Calculated maximum gap near the Fermi level and substitution energy of 16 mercury-doped crystals are given below. Method: r2SCAN. Program: GPAW 26.7.0.

| crystal | crystal structure | defect | max. gap near the Fermi level (eV) | substitution energy (eV) |
|---|---|---|---|---|
| GaInCuAgSe4 | I-4 | Hg-doped, cell of 32 atoms | 0.4 | 1.45 |
| MgGa2SnAs4 | I-42m | Hg-doped, cell of 40 atoms | 0.7 | 1.58 |
| Ga3AgAs2Se2 | P-4m2 | Hg-doped, cell of 32 atoms | 0.2 | 0.82 |
| CdTe | P3_121 | Hg-doped, cell of 24 atoms | 0.4 | 0.66 |
| Al2GaSb3 | P3m1 | Hg-doped, cell of 24 atoms | 0.6 | 1.21 |
| AlIn3O6 | R3 | Hg-doped, cell of 40 atoms | 1.9 | 5.09 |
| MgTe | wurtzite | Hg-doped, cell of 36 atoms | 2.4 | 1.74 |
| In2O3 | R-3c | Hg-doped, cell of 30 atoms | 0.9 | 5.12 |
| BN | zinc blende | Hg-doped, cell of 54 atoms | 3.6 | 15.17 |
| InAgS2 | I-42d | Hg-doped, cell of 32 atoms | 0.6 | 0.92 |
| AlGa2InAs4 | Pm | Hg-doped, cell of 32 atoms | 0.5 | 1.68 |
| MgCd2S3 | P6_3mc | Hg-doped, cell of 36 atoms | 1.9 | 1.16 |
| GaSb | zinc blende | Hg-doped, cell of 32 atoms | 0.3 | 0.90 |
| AlCdAsSe | R3m | Hg-doped, cell of 28 atoms | 1.3 | 2.40 |
| AlGa3SbAs3 | Amm2 | Hg-doped, cell of 32 atoms | 0.6 | 1.65 |
| GaAgTe2 | I-42d | Hg-doped, cell of 32 atoms | 0.7 | 1.13 |

Maximum gap near the Fermi level ranges from 0.2 eV for Hg-doped Ga3AgAs2Se2 to 3.6 eV for Hg-doped BN. Crystals with a higher substitution energy mostly have a larger maximum gap near the Fermi level as well. Against the tendency: substitution energy 1.68 eV for Hg-doped AlGa2InAs4 and 1.16 eV for Hg-doped MgCd2S3, maximum gap near the Fermi level 0.5 eV and 1.9 eV. The maximum gap near the Fermi level of Hg-doped AlGa2InAs4 is thus smaller despite its higher substitution energy. The same departure occurs for Hg-doped GaInCuAgSe4 relative to Hg-doped InAgS2: with substitution energy at 1.45 eV against 0.92 eV, the maximum gap near the Fermi level of Hg-doped GaInCuAgSe4 is smaller, at 0.4 eV against 0.6 eV. The 8 crystals that contain gallium have a mean maximum gap near the Fermi level of 0.5 eV, the others one of 1.6 eV.

Charge state: neutral. Reference for atoms added or removed: the pure elements.